The table below lists the band gap, mean nearest-neighbour distance and surface energy of 9 films that contain phosphorus, all calculated with PBE in VASP.

| crystal | crystal structure | film | band gap (eV) | mean nearest-neighbour distance (Å) | surface energy (J/m²) |
|---|---|---|---|---|---|
| B2PN(11-20) | R3m | 8.7 Å | 0.265 | 1.6374 | 0.39 |
| Al2SbP(11-20) | R3m | 4.1 Å | 1.867 | 2.3981 | 0.45 |
| Ga4As3P(010) | Cm | 4.0 Å | 1.612 | 2.3804 | 0.46 |
| Al5Sb2P3(11-20) | R3m | 4.1 Å | 1.902 | 2.3792 | 0.48 |
| BaMg2P2(11-20) | P-3m1 | 6.6 Å | 0.793 | 2.6941 | 0.75 |
| Ga6AsP5(100) | C2 | 5.9 Å | 0.402 | 2.3723 | 0.78 |
| B2SbP(11-20) | P3m1 | 5.2 Å | 0.000 | 1.9871 | 0.93 |
| CaAgP(10-10) | P-62m | 12.2 Å | 0.000 | 2.7154 | 0.94 |
| TaPO(010) | P2_1/c | 11.4 Å | 0.000 | 2.0760 | 1.08 |

As a rough guide, the crystals whose surface energy is higher are mostly the ones whose band gap is smaller. Compare Al5Sb2P3(11-20) with B2PN(11-20): the surface energy is 0.48 J/m² for Al5Sb2P3(11-20) and 0.39 J/m² for B2PN(11-20), so Al5Sb2P3(11-20) has the higher surface energy. Even so, its band gap of 1.902 eV is larger than the 0.265 eV of B2PN(11-20). Among the 3 crystals that contain antimony, the band gap averages 1.256 eV, while the other crystals average 0.512 eV.